## Table of bulk modulus, elastic constant C13 and band gap for crystals of space group R-3

This table holds calculated values of the bulk modulus, elastic constant C13 and band gap for 8 crystals of space group R-3. The calculations were done in the unnamed plane-wave code at the PBEsol level.

| crystal | bulk modulus (GPa) | C13 (GPa) | band gap (eV) |
|---|---|---|---|
| V6Mo | 209.6 | 181 | 0.00 |
| La2CdSiO6 | 160.2 | 105 | 3.77 |
| CaLa2MnO6 | 135.1 | 82 | 1.81 |
| Lu2CdSiO6 | 144.0 | 64 | 3.12 |
| CoPtF6 | 39.1 | 38 | 0.36 |
| Ge | 64.3 | 34 | 0.00 |
| MnNiF6 | 36.8 | 33 | 0.91 |
| RbPF6 | 13.1 | 7 | 7.26 |

Crystals with a higher bulk modulus mostly have a higher elastic constant C13 as well, although this is a tendency rather than a strict rule. An exception appears with Lu2CdSiO6 and CaLa2MnO6. The elastic constant C13 of Lu2CdSiO6 is lower (64 GPa, against 82 GPa for CaLa2MnO6), even though Lu2CdSiO6 has the higher bulk modulus (144.0 GPa, against 135.1 GPa).